**Computed band gaps for a set of crystals of three elements**

Below we give the band gaps for 8 crystals of three elements, as calculated with HSE06@PBE in GPAW 26.7.0. All calculations use structures that we first relax with PBEsol. The mean atomic mass column reflects the composition only and is not a result of the calculations.

| crystal | structure | mean atomic mass (u) | band gap (eV) |
|---|---|---|---|
| CaPbSe2 | R-3m | 101.3 | 1.92 |
| Zr3HfSe8 | I-42m | 90.3 | 1.45 |
| PtSn3S8 | R-3m | 67.3 | 1.79 |
| HfSiC2 | R3m | 57.6 | 2.07 |
| BaSr4O5 | Immm | 56.8 | 4.10 |
| Rb2PtF6 | Fm-3m | 53.3 | 4.89 |
| Al3InP4 | I-42m | 40.0 | 2.37 |
| KNbO3 | cubic perovskite | 36.0 | 3.42 |

With 4.89 eV, Rb2PtF6 reaches the largest band gap of the set. Zr3HfSe8 marks the other end with 1.45 eV. A larger band gap mostly goes with a lower mean atomic mass in this set. The trend does not hold for BaSr4O5 and Al3InP4. Although the band gap of BaSr4O5 is larger (4.10 eV against 2.37 eV), its mean atomic mass is higher (56.8 u against 40.0 u).